Calculated density of states near the Fermi level and volume per atom of crystals that contain gallium

The table below gives the density of states near the Fermi level and volume per atom of 12 crystals that contain gallium, calculated with PBEsol in GPAW.

```
crystal         structure  DOS within 0.2 eV of the Fermi level (states/eV per atom)  volume per atom (Å³)
Ti6AlGaC2          P4/mmm                                                      0.601                 14.11
AlGaW6               Pm-3                                                      0.394                 15.21
GaCuS2             P4/mmm                                                      0.370                 15.42
TaGaAs                 C2                                                      0.429                 15.95
Ga2Cd3Pt3            Pmm2                                                      0.322                 16.71
AlGaAu       half-Heusler                                                      0.290                 18.29
GaAl3As4            P-3m1                                                      0.295                 18.37
CaZnGaPt              R3m                                                      0.470                 20.39
YGaTl               P-62m                                                      0.641                 22.86
MgGaIn              I-4m2                                                      0.439                 23.68
Ga2GeTe2Se2         I-4m2                                                      0.377                 24.04
GaIn2SbAs4            I-4                                                      0.281                 28.28
```

In the table, GaIn2SbAs4 has the largest volume per atom and Ti6AlGaC2 the smallest volume per atom, with values of 28.28 Å³ and 14.11 Å³ respectively. In this table, the volume per atom and the density of states near the Fermi level do not appear to be related in any clear way. Averaged over the 4 crystals that contain aluminium, the volume per atom is 16.50 Å³. For the remaining crystals it is 20.92 Å³.